Computed values for crystals of three elements: band gap and maximum atomic spin moment

Calculated band gap and maximum atomic spin moment for 6 crystals of three elements follow. Method: PBE, program: GPAW 26.7.0. Keep in mind where the structures come from. They were relaxed earlier with r2SCAN. Do not count the mean atomic mass among the results. You can work it out from the formula.

```
crystal          band gap (eV)  max. spin moment of an atom (μB)  mean atomic mass (u)
VFeO4 (Cmcm)             0.000                             3.867                    28
TiNiO3 (R3c)             1.175                             1.464                    31
Li6VBr8 (Fm-3m)          1.432                             2.555                    49
HfNiO3 (R3c)             1.395                             1.482                    57
CsCrS2 (R-3m)            0.976                             2.797                    62
MnCd3Te4 (Pmm2)          0.911                             4.095                   113
```

For MnCd3Te4 the maximum atomic spin moment is 4.095 μB. No crystal in the table goes above that. For TiNiO3 it is 1.464 μB, and none goes below. Now compare band gap and maximum atomic spin moment. Crystals with a larger band gap mostly have a smaller maximum atomic spin moment. This is a tendency, not a strict rule. Here is a case that breaks the rule. Li6VBr8 has a band gap of 1.432 eV, TiNiO3 one of 1.175 eV. So the band gap is larger for Li6VBr8. Its maximum atomic spin moment is 2.555 μB, though, and that is larger than 1.464 μB for TiNiO3.